The table below lists the energy above the bulk, effective hole mass, minimum direct gap and effective electron mass of 10 single layers that contain sulfur, all calculated with PBE+D3(BJ) in VASP 6.6.1.

| crystal | energy above the bulk (J/m²) | hole mass (mₑ) | minimum direct gap (eV) | electron mass (mₑ) |
|---|---|---|---|---|
| GaIn5Se5S | 0.297 | 3.3 | 1.79 | 0.19 |
| ZnGa2S4 | 0.301 | 0.6 | 1.38 | 0.20 |
| CdSnS2 | 0.351 | 0.3 | 0.91 | 0.29 |
| W4S3O5 | 0.440 | 1.2 | 1.81 | 0.39 |
| HfS3 | 0.409 | 0.5 | 1.15 | 0.42 |
| WMo3S8 | 0.533 | 0.5 | 1.79 | 0.47 |
| MoS2 | 0.525 | 0.6 | 1.79 | 0.47 |
| PtSnSeS3 | 0.430 | 0.5 | 1.61 | 0.48 |
| VReTeS3 | 0.608 | 2.2 | 1.04 | 0.57 |
| W4Se7S | 0.565 | 0.4 | 1.63 | 0.59 |

Next, compare energy above the bulk and effective electron mass. In this table, a higher energy above the bulk usually goes along with a larger effective electron mass. Exceptions do occur, such as WMo3S8 compared with PtSnSeS3. With 0.533 J/m² against 0.430 J/m², WMo3S8 has the higher energy above the bulk, but its effective electron mass (0.47 mₑ) is smaller than that of PtSnSeS3 (0.48 mₑ). Looking down the column, W4Se7S has the largest effective electron mass in the table (0.59 mₑ), while GaIn5Se5S has the smallest (0.19 mₑ).